The table gives calculated values of the mean nearest-neighbour distance and energy above the bulk for 7 sheets that contain sulfur. The calculations were done in CP2K with PBE+D3.

| crystal | form | mean nearest-neighbour distance (Å) | energy above the bulk (J/m²) |
|---|---|---|---|
| SnSeS | 2 layers | 2.6669 | 0.328 |
| Bi2Se2S | single layer | 2.8988 | 0.371 |
| In2SeS | 3 layers | 2.6104 | 0.298 |
| Sn4SeS7 | single layer | 2.6225 | 0.313 |
| GaInSeS | 3 layers | 2.5219 | 0.300 |
| Bi2S3 | single layer | 2.8053 | 0.363 |
| Sb2S3 | 2 layers | 2.7335 | 0.344 |

As a rough trend, the mean nearest-neighbour distance is larger for crystals whose energy above the bulk is higher. GaInSeS and In2SeS go against this tendency. GaInSeS has the higher energy above the bulk of the two (0.300 J/m² against 0.298 J/m²), but its mean nearest-neighbour distance (2.5219 Å) is smaller than that of In2SeS (2.6104 Å). The energy above the bulk ranges from 0.298 J/m² for In2SeS up to 0.371 J/m² for Bi2Se2S.